Below are 16 films that contain calcium. For each one the table gives the mean nearest-neighbour distance and surface energy, as calculated with SevenNet-0 in SevenNet.

```
crystal,crystal structure,film,mean nearest-neighbour distance (Å),surface energy (J/m²)
CaSO4(100),Cmcm,7.0 Å,1.634,0.235
KCaCO3F(11-20),P-6m2,10.3 Å,1.786,0.435
CaZrO3(100),Pnma,5.8 Å,2.069,1.005
Ca2NF(11-20),R-3m,3.5 Å,2.209,0.760
CaClF(11-20),P6_3/mmc,3.9 Å,2.407,0.370
CaFe2As2(100),I4/mmm,5.9 Å,2.424,1.211
CaBe2Ge2(100),P4/nmm,8.1 Å,2.478,0.668
Ca3AsN(001),Pnma,13.3 Å,2.496,0.595
CaSi2(11-20),R-3m,5.7 Å,2.606,0.824
CaTiBePb2(100),P4/nmm,6.7 Å,2.656,0.550
CaAgP(10-10),P-62m,12.2 Å,2.697,0.780
Ca4Bi2O(100),I4/mmm,9.4 Å,2.698,0.534
CaZrSb2(11-20),R-3m,6.3 Å,2.941,0.756
SrCaPBr(110),P4/mmm,12.3 Å,2.973,0.294
CaBi2(001),Cmcm,4.5 Å,3.075,0.288
CaMg2(10-10),P6_3/mmc,16.1 Å,3.241,0.396
```

For these crystals, surface energy and mean nearest-neighbour distance do not follow each other in any clear way. For surface energy, the extremes are CaFe2As2(100) (1.211 J/m²), with the highest value, and CaSO4(100) (0.235 J/m²), with the lowest value.